Density, formation energy, mean nearest-neighbour distance and effective electron mass calculated for crystals of space group Cm

Unnamed-code calculations at the PBEsol level were carried out for 14 crystals of space group Cm, and the resulting density, formation energy, mean nearest-neighbour distance and effective electron mass are tabulated below.

\begin{tabular}{lrrrr}
\hline
crystal & density (g/cm³) & formation energy (eV/atom) & mean nearest-neighbour distance (Å) & electron mass (mₑ) \\
\hline
WGeO5 & 6.88 & -1.8237 & 1.8386 & 1.40 \\
W3Ge2SnO15 & 7.08 & -1.8360 & 1.8689 & 1.75 \\
MgZn3CdO5 & 5.47 & -1.5979 & 1.9866 & 0.15 \\
Zn3SnO4 & 6.06 & -1.2789 & 1.9870 & 0.62 \\
Mg5SnO6 & 3.55 & -2.3252 & 1.9934 & 0.58 \\
Sc2AlIn3N6 & 5.35 & -0.7638 & 2.0160 & 0.19 \\
CdSn5O6 & 6.65 & -1.1681 & 2.1580 & 0.27 \\
Zn3Ga3SbAs2S3 & 4.87 & -0.4719 & 2.3842 & 0.10 \\
CaCu2SnSe3S & 4.76 & -0.6462 & 2.4034 & 0.11 \\
Ga5As4P & 5.10 & -0.3307 & 2.4133 & 0.04 \\
AlGa4As4P & 4.77 & -0.3540 & 2.4141 & 0.06 \\
Mg2ZnHgTeS3 & 4.57 & -0.8314 & 2.4240 & 0.16 \\
HfSnS4 & 4.66 & -0.8144 & 2.4553 & 0.47 \\
AlGaInAs3 & 4.95 & -0.3077 & 2.4777 & 0.04 \\
\hline
\end{tabular}

The density ranges from 3.55 g/cm³ for Mg5SnO6 to 7.08 g/cm³ for W3Ge2SnO15. The density is mostly lower where the mean nearest-neighbour distance is larger. An exception is formed by AlGaInAs3 and Mg5SnO6: the mean nearest-neighbour distance of AlGaInAs3 (2.4777 Å) is larger than that of Mg5SnO6 (1.9934 Å), yet its density (4.95 g/cm³) is higher than that of Mg5SnO6 (3.55 g/cm³). The 6 crystals that contain oxygen have a mean density of 5.95 g/cm³, the others one of 4.88 g/cm³.